## Formation energy, volume per atom and band gap in crystals that contain magnesium

This table holds formation energy, volume per atom and band gap of 15 crystals that contain magnesium. Each value is an r2SCAN+rVV10 result from the unnamed code.

<table>
<tr><th>crystal</th><th>structure</th><th>formation energy (eV/atom)</th><th>volume per atom (Å³)</th><th>band gap (eV)</th></tr>
<tr><td>MgSiO3</td><td>P2_1/c</td><td>−3.12</td><td>10.3</td><td>5.616</td></tr>
<tr><td>Mg3AlGaO6</td><td>R3m</td><td>−2.74</td><td>10.7</td><td>3.771</td></tr>
<tr><td>Mg3ZnO4</td><td>P4/mmm</td><td>−2.67</td><td>9.3</td><td>3.379</td></tr>
<tr><td>MgHgI4</td><td>P-4m2</td><td>−1.01</td><td>40.1</td><td>2.147</td></tr>
<tr><td>MgZnO2</td><td>Pmn2_1</td><td>−2.28</td><td>11.7</td><td>2.179</td></tr>
<tr><td>MgMnW2O8</td><td>P-1</td><td>−2.52</td><td>11.1</td><td>1.614</td></tr>
<tr><td>MgSc2N</td><td>P6_3/mmc</td><td>−1.11</td><td>17.7</td><td>0.000</td></tr>
<tr><td>MgTiGe2O5</td><td>P3m1</td><td>−1.95</td><td>14.1</td><td>0.469</td></tr>
<tr><td>Mg2TaAlO6</td><td>Fm-3m</td><td>−2.75</td><td>10.8</td><td>2.437</td></tr>
<tr><td>MgSiGe2O5</td><td>P3m1</td><td>−1.64</td><td>13.0</td><td>0.209</td></tr>
<tr><td>Mg2SiGeAs4</td><td>I-4</td><td>−0.38</td><td>23.8</td><td>1.429</td></tr>
<tr><td>MgNb2Pb3O9</td><td>P-3m1</td><td>−2.35</td><td>13.0</td><td>3.079</td></tr>
<tr><td>NaMgF3</td><td>Cmcm</td><td>−3.52</td><td>10.7</td><td>7.939</td></tr>
<tr><td>MgPbSe2</td><td>P-6m2</td><td>−0.76</td><td>33.2</td><td>0.000</td></tr>
<tr><td>MgHfN2</td><td>I4_1/amd</td><td>−1.74</td><td>11.1</td><td>1.151</td></tr>
</table>

Sorting by formation energy brings out an inverse trend. A higher formation energy generally means a smaller band gap. Against the trend, MgHgI4 has a higher formation energy than MgTiGe2O5, −1.01 eV/atom against −1.95 eV/atom, and a band gap that is larger, 2.147 eV against 0.469 eV.